## Calculated band gaps of crystals that contain oxygen

For 13 crystals that contain oxygen we calculated the band gaps with PBEsol+D3(BJ) in Quantum ESPRESSO, and the results are in the table below. The structures used here come from an earlier relaxation with PBEsol. The mean atomic mass is not a calculated result. It follows directly from the formula.

```
crystal             band gap (eV)  mean atomic mass (u)
Si2GeO6 (C222)              4.613                  25.0
SiGeO4 (P2_1/c)             3.002                  27.5
La2S2O (P2_1/c)             2.248                  71.6
InHO2 (Pmn2_1)              1.977                  37.0
CsAgO (I4/mmm)              1.428                  85.6
CsLaAu4O8 (I-4)             1.291                  84.8
InGaZnO4 (R3m)              1.185                  44.8
Mg4SiGe2SnO12 (P1)          0.663                  29.1
Mg2SiGeO6 (Cm)              0.549                  24.5
La4B2O5 (C2/m)              0.000                  59.8
Cu2P2O7 (C2/m)              0.000                  27.4
CuO (P4_2/mmc)              0.000                  39.8
ZnAlAuO4 (R3m)              0.000                  50.5
```

There is no clear pattern linking the mean atomic mass to the band gap in this table. Averaged over the 4 crystals that contain germanium, the band gap is 2.207 eV. For the rest it is 0.903 eV.